Calculated elastic constant C12, minimum optical phonon frequency and volume per atom of crystals of space group I4/mmm

The elastic constant C12, minimum optical phonon frequency and volume per atom of 12 crystals of space group I4/mmm have been calculated with PET-MAD-S 1.6, using UPET. The results are collected in the following table.

```
crystal,C12 (GPa),min. optical phonon at Γ (cm⁻¹),volume per atom (Å³)
V4Ag5,126.80,-29,15.8
BaSn2P2,31.13,24,29.0
Hg5Te4S,37.12,-31,27.3
BaGe2P2,45.16,32,23.9
Bi2SO2,73.81,26,17.7
Al3W2,190.27,119,15.2
Rb2AgPdF6,58.88,50,16.2
Hf2TaC3,181.73,113,11.9
V3Pd2,138.50,105,13.9
InPb2,44.42,60,29.8
Ba3PdO4,111.93,-57,18.1
ZnHg2N2,82.52,38,15.2
```

Of all entries, Al3W2 has the highest elastic constant C12, at 190.27 GPa, while BaSn2P2 has the lowest, at 31.13 GPa. A tendency is seen for the volume per atom to fall as the elastic constant C12 rises: a higher elastic constant C12 mostly goes with a smaller volume per atom. This tendency is not followed by Ba3PdO4 and Rb2AgPdF6. Although Ba3PdO4 has the higher elastic constant C12 (111.93 GPa, compared with 58.88 GPa for Rb2AgPdF6), its volume per atom of 18.1 Å³ is larger than the 16.2 Å³ of Rb2AgPdF6. Negative values in the phonon table denote imaginary frequencies, which indicate that the structure is not stable in this form.